The table lists 9 crystals of space group P6/mmm. For each, the density of states near the Fermi level, volume per atom and formation energy come from LAK calculations run in VASP 6.6.1.

\begin{tabular}{lrrr}
\hline
crystal & DOS within 0.2 eV of the Fermi level (states/eV per atom) & volume per atom (Å³) & formation energy (eV/atom) \\
\hline
MgB2 & 0.21 & 9.5 & -0.145 \\
CaSi2 & 0.46 & 20.2 & -0.194 \\
YB2 & 0.27 & 12.3 & -0.574 \\
ScB2 & 0.27 & 10.2 & -0.850 \\
ZrNbB4 & 0.24 & 10.0 & -0.861 \\
HfNbB4 & 0.23 & 9.8 & -0.864 \\
ScNbB4 & 0.15 & 9.7 & -0.885 \\
TiNbB4 & 0.25 & 9.1 & -0.895 \\
TiB2 & 0.14 & 8.7 & -1.075 \\
\hline
\end{tabular}

Of the crystals in the table, MgB2 has the highest formation energy, −0.145 eV/atom, and TiB2 the lowest formation energy, −1.075 eV/atom. In most cases, the crystal with the larger volume per atom also has the higher formation energy. Compare ScB2 with MgB2: volume per atom 10.2 Å³ against 9.5 Å³, formation energy −0.850 eV/atom against −0.145 eV/atom. The volume per atom of ScB2 is larger, and still its formation energy is lower. Along TiNbB4 −0.895 eV/atom, ZrNbB4 −0.861 eV/atom, HfNbB4 −0.864 eV/atom, where only one element moves down a group, the formation energy does not change in one direction.